# Calculated maximum shift of a host atom and outward shift of the neighbours of point defects in crystals that contain sulfur

Calculations with PBE+D3(BJ) in VASP 6.6.1 provided the maximum shift of a host atom and outward shift of the neighbours for the 6 point defects in crystals that contain sulfur in the following table.

| crystal | crystal structure | defect | max. shift of a host atom (Å) | mean outward shift of neighbours (Å) |
|---|---|---|---|---|
| TaSeS | P3m1 | Se vacancy (site 1 of 4), cell of 35 atoms | 0.551 | 0.3 |
| W3MoSe6S2 | P3m1 | S-on-W antisite (site 2 of 3), cell of 36 atoms | 0.134 | 0.1 |
| ZrHf3S8 | C2/m | S vacancy (site 3 of 4), cell of 23 atoms | 0.064 | 0.1 |
| TaMoSe2S2 | P3m1 | Se vacancy (next to 3 Mo), cell of 23 atoms | 0.045 | 0.0 |
| ReMoSeS3 | P3m1 | Re vacancy, cell of 23 atoms | 0.160 | −0.1 |
| Al3Ga5Se6S2 | P3m1 | Al vacancy (site 2 of 3), cell of 47 atoms | 1.257 | −0.7 |

Between maximum shift of a host atom and outward shift of the neighbours, the table shows no evident trend. For outward shift of the neighbours, the extremes are the Se vacancy in TaSeS with 0.3 Å and the Al vacancy in Al3Ga5Se6S2 with −0.7 Å.